This table holds calculated maximum atomic spin moment and density of states near the Fermi level for 20 crystals that contain lead. The method is PBEsol, and the program is FLEUR. Before these calculations, each structure was relaxed with PBE.

```json
[
  {"crystal": "TiNbPb2O6", "structure": "P4/mmm", "max. spin moment of an atom (μB)": 0.001, "DOS within 0.2 eV of the Fermi level (states/eV per atom)": 0.25},
  {"crystal": "TiAl2PbO6", "structure": "P-3m1", "max. spin moment of an atom (μB)": 0.199, "DOS within 0.2 eV of the Fermi level (states/eV per atom)": 0.34},
  {"crystal": "LiTiPbH6", "structure": "F-43m", "max. spin moment of an atom (μB)": 0.289, "DOS within 0.2 eV of the Fermi level (states/eV per atom)": 0.42},
  {"crystal": "VPbO3", "structure": "cubic perovskite", "max. spin moment of an atom (μB)": 0.310, "DOS within 0.2 eV of the Fermi level (states/eV per atom)": 0.38},
  {"crystal": "Ru4SiPb", "structure": "P-6m2", "max. spin moment of an atom (μB)": 0.488, "DOS within 0.2 eV of the Fermi level (states/eV per atom)": 1.44},
  {"crystal": "Co3PbC", "structure": "Pm-3m", "max. spin moment of an atom (μB)": 0.697, "DOS within 0.2 eV of the Fermi level (states/eV per atom)": 0.80},
  {"crystal": "NbRuPb2O6", "structure": "P4/mmm", "max. spin moment of an atom (μB)": 0.712, "DOS within 0.2 eV of the Fermi level (states/eV per atom)": 0.31},
  {"crystal": "RuPbO3", "structure": "R3m", "max. spin moment of an atom (μB)": 0.967, "DOS within 0.2 eV of the Fermi level (states/eV per atom)": 0.58},
  {"crystal": "Co6PbSb", "structure": "P4/mmm", "max. spin moment of an atom (μB)": 1.101, "DOS within 0.2 eV of the Fermi level (states/eV per atom)": 1.65},
  {"crystal": "CoHgPb4", "structure": "I422", "max. spin moment of an atom (μB)": 1.471, "DOS within 0.2 eV of the Fermi level (states/eV per atom)": 0.95},
  {"crystal": "CrPbO3", "structure": "cubic perovskite", "max. spin moment of an atom (μB)": 1.836, "DOS within 0.2 eV of the Fermi level (states/eV per atom)": 0.60},
  {"crystal": "Mn6GaPbC2", "structure": "P4/mmm", "max. spin moment of an atom (μB)": 2.251, "DOS within 0.2 eV of the Fermi level (states/eV per atom)": 0.78},
  {"crystal": "La2FeMoPb2", "structure": "P-4m2", "max. spin moment of an atom (μB)": 2.317, "DOS within 0.2 eV of the Fermi level (states/eV per atom)": 1.43},
  {"crystal": "Mn6GePb", "structure": "P4/mmm", "max. spin moment of an atom (μB)": 2.375, "DOS within 0.2 eV of the Fermi level (states/eV per atom)": 1.01},
  {"crystal": "Fe2Co4SiPb", "structure": "R-3m", "max. spin moment of an atom (μB)": 2.729, "DOS within 0.2 eV of the Fermi level (states/eV per atom)": 0.65},
  {"crystal": "FePbO2", "structure": "P4/mmm", "max. spin moment of an atom (μB)": 2.874, "DOS within 0.2 eV of the Fermi level (states/eV per atom)": 0.54},
  {"crystal": "Mn2PbSb", "structure": "P-6m2", "max. spin moment of an atom (μB)": 3.368, "DOS within 0.2 eV of the Fermi level (states/eV per atom)": 0.54},
  {"crystal": "TaFePb2O6", "structure": "P4/mmm", "max. spin moment of an atom (μB)": 3.448, "DOS within 0.2 eV of the Fermi level (states/eV per atom)": 0.27},
  {"crystal": "MnCo2RuPb2", "structure": "P-3m1", "max. spin moment of an atom (μB)": 3.490, "DOS within 0.2 eV of the Fermi level (states/eV per atom)": 0.56},
  {"crystal": "Mn2HgPb", "structure": "P4/mmm", "max. spin moment of an atom (μB)": 3.779, "DOS within 0.2 eV of the Fermi level (states/eV per atom)": 0.96}
]
```

In this table, density of states near the Fermi level and maximum atomic spin moment show no clear relation.